Computed band gap, surface energy, ionisation energy and mean nearest-neighbour distance for films that contain lanthanum

The table below gives the band gap, surface energy, ionisation energy and mean nearest-neighbour distance of 6 films that contain lanthanum. All values were obtained from PBEsol calculations carried out in the unnamed code.

```
crystal	crystal structure	film	band gap (eV)	surface energy (J/m²)	ionisation energy (eV)	mean nearest-neighbour distance (Å)
LaTaO4(100)	I-4m2	8.0 Å	3.462	0.471	6.00	1.991
LaScO3(001)	Pnma	11.3 Å	3.633	1.219	5.58	2.113
LaYO3(10-10)	R32	6.9 Å	2.818	0.913	4.43	2.187
LaBiTeO2(100)	I4mm	8.1 Å	1.374	0.786	3.97	2.387
La2SeNF(010)	C2/m	8.1 Å	1.812	0.838	3.91	2.390
LaSi(010)	Pnma	4.0 Å	0.245	1.026	2.65	2.674
```

The largest band gap in the table is that of LaScO3(001) (3.633 eV), and the smallest is that of LaSi(010) (0.245 eV). A larger mean nearest-neighbour distance is, on the whole, accompanied by a smaller band gap. The comparison of LaScO3(001) with LaTaO4(100) runs counter to this trend. Although LaScO3(001) has the larger mean nearest-neighbour distance of the two (2.113 Å against 1.991 Å), its band gap is larger (3.633 eV against 3.462 eV).